The table below gives the distance to the site's neighbours and change in volume per atom for 16 point defects in crystals that contain molybdenum, all of them calculated with PBEsol in VASP.

```
crystal   crystal structure                                          defect  mean distance to neighbours (Å)  change in volume (%)
Al2Mo3C              P4_132                       B-doped, cell of 24 atoms                             2.20                 0.843
AlMoB                  Cmcm                                          10% Ga                             2.33                -0.070
NbMoSiC                P3m1                                         11.1% B                             2.26                 0.477
IrMo3                 Pm-3n                      Au-doped, cell of 32 atoms                             2.79                 0.432
Hf2MoC3              P6_3mc                                         16.7% N                             2.10                -0.378
Mo3Sb7                Im-3m                                        7.14% Cd                             3.05                -0.371
TaMoN2                 P3m1                       W-doped, cell of 32 atoms                             2.19                 0.095
Al5CuMo2             P4/mmm                                          20% Hg                             2.84                 4.863
WMoO6                  P4/n                                         8.33% N                             1.75                 4.411
ZrMoN2                  P-6                                        16.7% Pb                             2.41                 2.216
MoB                    Cmcm                      Mn-doped, cell of 28 atoms                             2.28                -1.126
VMoN2                  P3m1                                          25% Fe                             2.12                 0.477
MoSi2                P6_222                                         5.56% P                             2.61                 0.053
Mo3Si                 Pm-3n                                         16.7% W                             2.83                 0.413
TiAl4Mo                C2/m                       W-doped, cell of 24 atoms                             2.80                -0.026
MoAs                 I4_1md  10% P, +0.5% biaxial strain in the (001) plane                             2.46                -0.952
```

The distance to the site's neighbours and the change in volume per atom show no consistent relation across these crystals. Averaged over the 3 crystals that contain carbon, the distance to the site's neighbours is 2.19 Å. For the other crystals the mean is 2.50 Å.